Calculated minimum optical phonon frequency, shear modulus and bulk modulus of crystals that contain niobium

This table lists the minimum optical phonon frequency, shear modulus and bulk modulus of 11 crystals that contain niobium. All values were calculated with PET-OMat-S in UPET.

```
crystal      structure  min. optical phonon at Γ (cm⁻¹)  shear modulus (GPa)  bulk modulus (GPa)
Ti4Nb4C5            Cm                              177                   97                 192
Li8NbO6            R-3                              163                   41                  99
Ti2NbAl5          Pmm2                              161                   72                 116
TaNbP4              Cm                              139                   89                 139
Nb3Mn3Al2          R3m                              117                   57                 133
Nb3CoNi4Si4         Pm                              110                   85                 195
TaNbRu2         P4/mmm                              107                   75                 225
Nb2W2C3         I4/mmm                              102                  159                 286
Ta2Nb2VC5         Imm2                               91                  173                 291
Ti2Nb3CrN6          Cm                               49                  109                 260
HfNb3Mo2C3        P3m1                               45                   89                 210
```

A rough rule holds in this set. A higher shear modulus tends to come with a higher bulk modulus. Treat it as a tendency only. The trend does not hold for every pair. Compare Ti4Nb4C5 with TaNbRu2. The shear modulus of Ti4Nb4C5 is 97 GPa, that of TaNbRu2 is 75 GPa. But the bulk modulus of Ti4Nb4C5 is lower, at 192 GPa against 225 GPa. For Ta2Nb2VC5 the shear modulus is 173 GPa. No crystal in the table goes above that. For Li8NbO6 it is 41 GPa, and none goes below. The mean shear modulus is 130 GPa for the 4 crystals that contain carbon. It is 75 GPa for the others in the table.

A word of caution. These calculations do not show whether a crystal can be made. Some of the crystals here exist only on paper.